For 15 crystals that contain potassium, the transverse speed of sound and longitudinal speed of sound were calculated with PBE using the unnamed code, and the results are collected below.

```
crystal     structure  transverse speed of sound (km/s)  longitudinal speed of sound (km/s)
K2TaVO6        P4/mmm                              4.67                                7.82
K2IrMoO6       P4/mmm                              3.98                                6.98
KLaHf2O6       P4/mmm                              3.49                                6.17
K2MgFeF6         C2/m                              2.89                                5.27
KSbS2            R-3m                              2.61                                4.51
K2NaAlAsP        Ima2                              2.52                                4.23
KBiS2            R-3m                              2.22                                3.84
RbKSn2O3         R-3m                              2.15                                3.45
K2TiAs2          Ibam                              1.77                                3.43
KPd2As2        P4/mmm                              1.77                                3.26
KNaH2S2            Pm                              1.83                                3.21
KBa4Sb3O       I4/mcm                              1.85                                3.12
KBa4Bi3O       I4/mcm                              1.61                                2.71
K2WCl6          Fm-3m                              1.35                                2.53
CsRb3K2Br6       Cmmm                              1.31                                2.49
```

- The transverse speed of sound ranges from 1.31 km/s for CsRb3K2Br6 up to 4.67 km/s for K2TaVO6.
- The transverse speed of sound mostly rises along with the longitudinal speed of sound.
- K2TiAs2 does not fit this tendency. Its longitudinal speed of sound is higher than that of KBa4Sb3O (3.43 km/s against 3.12 km/s), yet its transverse speed of sound is lower (1.77 km/s against 1.85 km/s).
- Averaged over the 6 crystals that contain oxygen, the transverse speed of sound is 2.96 km/s. For the rest it is 2.03 km/s.